A computational survey of minimum direct gaps in crystals that contain barium

We report the minimum direct gaps of 9 crystals that contain barium, calculated at the G0W0@PBE level with VASP 6.6.1. Prior to these calculations, all structures were relaxed using r2SCAN. The mean atomic mass requires no calculation, as it is fixed by the chemical formula.

```
crystal,structure,minimum direct gap (eV),mean atomic mass (u)
BaCaTi2O6,P4/mmm,3.5,37
BaGeF6,R-3m,10.1,40
BaCaZr2O6,Cmmm,4.8,46
Ba2TiSnO6,P4mm,4.7,54
BaO2,I4/mmm,3.9,56
Ba2HfTiO6,Fm-3m,3.9,60
BaCdPF,P4/nmm,1.9,75
BaSe,rock salt,3.4,108
BaMg2Bi2,P-3m1,1.1,121
```

The minimum direct gap is largest for BaGeF6, at 10.1 eV, and smallest for BaMg2Bi2, at 1.1 eV. A higher mean atomic mass is, for the most part, accompanied by a smaller minimum direct gap. Ba2TiSnO6 and BaCaTi2O6 run counter to this tendency. The mean atomic mass of Ba2TiSnO6 (54 u) exceeds that of BaCaTi2O6 (37 u), whereas the minimum direct gap of Ba2TiSnO6 (4.7 eV) is larger than that of BaCaTi2O6 (3.5 eV).

Calculations of this kind do not establish whether all of these crystals can be synthesised, and some exist only on paper.